**Table of gap between filled and empty levels and maximum shift of a host atom for point defects in crystals that contain zinc**

The table lists the gap between filled and empty levels and maximum shift of a host atom of 11 point defects in crystals that contain zinc, calculated with PBE in VASP 6.6.1.

<table>
<tr><th>crystal</th><th>crystal structure</th><th>defect</th><th>gap between filled and empty levels (eV)</th><th>max. shift of a host atom (Å)</th></tr>
<tr><td>Cu2ZnSnSe4</td><td>I-4</td><td>Cu-on-Sn antisite, cell of 32 atoms</td><td>0.0</td><td>0.2</td></tr>
<tr><td>Mg5ZnO6</td><td>C2/m</td><td>Mg vacancy (site 3 of 3), cell of 23 atoms</td><td>0.0</td><td>0.1</td></tr>
<tr><td>MgZn2O3</td><td>P3m1</td><td>O vacancy (site 6 of 6), cell of 47 atoms</td><td>0.8</td><td>0.1</td></tr>
<tr><td>MgZnCd2Te4</td><td>Cm</td><td>Cd-on-Mg antisite, cell of 32 atoms</td><td>0.9</td><td>0.0</td></tr>
<tr><td>ZnO</td><td>P4_2/mnm</td><td>Zn vacancy, cell of 31 atoms</td><td>0.0</td><td>0.3</td></tr>
<tr><td>MgZnCdO3</td><td>P3m1</td><td>Mg vacancy, cell of 23 atoms</td><td>0.0</td><td>0.3</td></tr>
<tr><td>MgZnTeSe</td><td>P3m1</td><td>Te interstitial, cell of 37 atoms</td><td>0.7</td><td>1.5</td></tr>
<tr><td>Zn4TeSe3</td><td>P-43m</td><td>Te-on-Se antisite, cell of 32 atoms</td><td>1.0</td><td>0.1</td></tr>
<tr><td>ZnHgTeS</td><td>R3m</td><td>Te interstitial, cell of 29 atoms</td><td>0.2</td><td>1.0</td></tr>
<tr><td>ZnIn4CdO8</td><td>F-43m</td><td>Zn-on-In antisite, cell of 28 atoms</td><td>0.0</td><td>0.1</td></tr>
<tr><td>Mg3Zn2CdO6</td><td>Cm</td><td>Zn vacancy (site 1 of 2), cell of 35 atoms</td><td>0.1</td><td>0.3</td></tr>
</table>

For these crystals, the gap between filled and empty levels and the maximum shift of a host atom appear unrelated.